This table contains change in volume per atom, distance to the site's neighbours, gap between filled and empty levels and maximum atomic spin moment of 6 point defects in crystals that contain nitrogen, computed at the rev-vdW-DF2 level with VASP.

```
crystal   crystal structure                                                              defect  change in volume (%)  mean distance to neighbours (Å)  gap between filled and empty levels (eV)  max. spin moment of an atom (μB)
AlBN2                    Cm                                           C-doped, cell of 36 atoms                 1.069                            1.482                                     0.200                              0.32
InB5N6                   Cm                                                             5.56% C                 1.179                            1.578                                     0.274                              0.30
H6C6Br3N             P2_1/m                                           S-doped, cell of 32 atoms                -1.440                            1.707                                     0.407                              0.33
ReNCl4                   I4                                          Mo-doped, cell of 24 atoms                -0.611                            1.708                                     0.000                              0.15
BN                    P-6m2  Zn-doped, +1% biaxial strain in the (0001) plane, cell of 36 atoms                 1.126                            1.884                                     0.000                              0.18
AlB3N4                   Pm                                          Ge-doped, cell of 32 atoms                 2.996                            2.011                                     0.128                              0.23
```

Crystals with a larger gap between filled and empty levels mostly have a larger maximum atomic spin moment as well. An exception is seen for InB5N6 with 5.56% C and C-doped AlBN2: InB5N6 with 5.56% C has the larger gap between filled and empty levels of the two (0.274 eV against 0.200 eV), yet its maximum atomic spin moment is smaller (0.30 μB against 0.32 μB).